# Results for films with (110) faces that contain carbon: ionisation energy and band gap

Listed here are the ionisation energy and band gap of 6 films with (110) faces that contain carbon. Each value was computed with HSE06@PBE in GPAW 26.7.0. The crystal structures used here were relaxed beforehand with r2SCAN.

```
crystal      crystal structure              film  ionisation energy (eV)  band gap (eV)
Al4CO4(110)             Cmc2_1             9.6 Å                    4.76          0.995
SnC(110)           zinc blende   9.0 Å, H-capped                    4.94          2.512
C(110)                 diamond  18.9 Å, H-capped                    3.49          2.678
CaC2(110)               I4/mmm             8.1 Å                    5.80          2.904
SrC2(110)               I4/mmm            14.6 Å                    5.53          2.932
SiC(110)           zinc blende   9.2 Å, H-capped                    5.68          2.991
```

The ionisation energy ranges from 3.49 eV for C(110) to 5.80 eV for CaC2(110). Where the band gap is larger, the ionisation energy is mostly higher as well. An exception is C(110). It has a larger band gap than Al4CO4(110) (2.678 eV and 0.995 eV), yet a lower ionisation energy (3.49 eV and 4.76 eV).